# Table of change in volume per atom and distance to the site's neighbours for point defects in crystals that contain titanium

I calculated the change in volume per atom and distance to the site's neighbours of 8 point defects in crystals that contain titanium with SevenNet-0, using SevenNet, and collected the results in the following table.

```
crystal     crystal structure                      defect  change in volume (%)  mean distance to neighbours (Å)
TiSiO4                   P2/c                     4.17% N                 1.701                             1.85
Sr3HfTi2O9               Cmmm  Ni-doped, cell of 30 atoms                −1.155                             1.94
Hf2TiVO8                   Pm   F-doped, cell of 24 atoms                 0.562                             2.01
Ti2InN               P6_3/mmc                     12.5% C                 0.374                             2.12
HfTi2N3                 P-3m1  Se-doped, cell of 24 atoms                 5.872                             2.43
Ti2NiPtSi4                 Pm                    6.25% Bi                 3.684                             2.84
TiTaNbAl9                Fmm2                    11.1% In                 2.978                             2.89
Ti2WMoSi4                Pmm2                      25% Sb                 7.892                             2.97
```

Ti2WMoSi4 with 25% Sb came out with the largest distance to the site's neighbours, 2.97 Å, and TiSiO4 with 4.17% N with the smallest distance to the site's neighbours, 1.85 Å. Crystals with a larger distance to the site's neighbours tended to have a larger change in volume per atom as well. This did not hold for Ti2InN with 12.5% C and TiSiO4 with 4.17% N. The distance to the site's neighbours of Ti2InN with 12.5% C was larger, 2.12 Å against 1.85 Å, yet its change in volume per atom was smaller, 0.374 % against 1.701 %. Averaged over the 3 crystals that contain oxygen, the distance to the site's neighbours was 1.93 Å. For the other crystals it was 2.65 Å.